With PET-OMat-S+D3(BJ) in UPET 0.3.1, the layer spacing, mean nearest-neighbour distance and energy above the bulk were calculated for 18 sheets that contain arsenic. The table collects the results.

| crystal | form | layer spacing (Å) | mean nearest-neighbour distance (Å) | energy above the bulk (J/m²) |
|---|---|---|---|---|
| AsI3 | 4 layers | 6.8456 | 2.8619 | 0.21 |
| Sb2As2Te5Se | 2 layers | 9.7535 | 2.8418 | 0.43 |
| SbAsTeSe2 | 2 layers | 9.3733 | 2.7795 | 0.39 |
| As2Te2S | 2 layers | 9.5394 | 2.7481 | 0.44 |
| As2Te3 | 2 layers | 7.0286 | 2.7345 | 0.58 |
| ScAsTeSe2 | 2 layers | 9.4134 | 2.7165 | 0.75 |
| Cd2AsBr | 3 layers | 7.1306 | 2.6471 | 0.29 |
| GaAsTeSe2 | 2 layers | 9.2865 | 2.6340 | 0.42 |
| As4P3I3 | 4 layers | 7.6655 | 2.5571 | 0.40 |
| Hg3AsSe3SI | 2 layers | 4.8804 | 2.5291 | 0.44 |
| AsPTeSe2 | 2 layers | 6.6751 | 2.5052 | 0.55 |
| SiPbAs2 | 2 layers | 8.7047 | 2.4614 | 0.25 |
| As4Se3S3 | 3 layers | 6.5150 | 2.4273 | 0.49 |
| GeAsSe | 2 layers | 5.8559 | 2.4150 | 0.33 |
| GaAsP2 | 2 layers | 5.9562 | 2.3417 | 0.86 |
| Si2AsP | 2 layers | 6.7626 | 2.3000 | 0.31 |
| AuAsP2Se7 | 2 layers | 5.8339 | 2.2504 | 0.38 |
| AsPS3 | 2 layers | 4.7939 | 2.1657 | 0.35 |

Of all entries, GaAsP2 has the highest energy above the bulk (0.86 J/m²) and AsI3 the lowest (0.21 J/m²). In this table, energy above the bulk and layer spacing show no clear relation.